Crystals of space group R3m that contain tellurium: effective hole mass, lattice parameter a and formation energy

CP2K calculations with PBE+D3(BJ) gave the effective hole mass, lattice parameter a and formation energy of the 6 crystals of space group R3m that contain tellurium in the table.

```
crystal,hole mass (mₑ),a (Å),formation energy (eV/atom)
MgZn2Cd2Te5,0.21,4.4778,-0.5275
Zn4CdTe2S3,0.23,4.0869,-0.6581
AgBiTeSe,0.26,4.8616,-0.0746
LiAlTe2,0.42,4.3080,-0.6433
HgPbTeSe,0.69,4.6844,-0.1523
La4Te3S3,1.07,4.4033,-1.7694
```

Crystals with a larger lattice parameter a tend to have a higher formation energy. An exception: La4Te3S3 has a larger lattice parameter a than Zn4CdTe2S3 (4.4033 Å against 4.0869 Å), yet its formation energy is lower (-1.7694 eV/atom against -0.6581 eV/atom). These results say nothing about whether every crystal listed can be made. Some have only been proposed on paper.